# Computed density and volume per atom: crystals with the Heusler structure that contain bismuth

The table lists density and volume per atom for 6 crystals with the Heusler structure that contain bismuth, calculated with PBE in Quantum ESPRESSO. The mean atomic mass is not a calculated result but follows from the formula.

```
crystal,density (g/cm³),volume per atom (Å³),mean atomic mass (u)
AuPd2Bi,13.75,18.69,154.7
AgPd2Bi,11.80,18.63,132.4
ZnPd2Bi,11.17,18.10,121.8
CoAg2Bi,10.42,19.28,120.9
LiPd2Bi,10.07,17.68,107.2
Li2AgBi,7.23,19.00,82.7
```

No clear link between the mean atomic mass and the volume per atom appears here. The densities are probably slightly too low, as PBE usually gives volumes slightly larger than measured.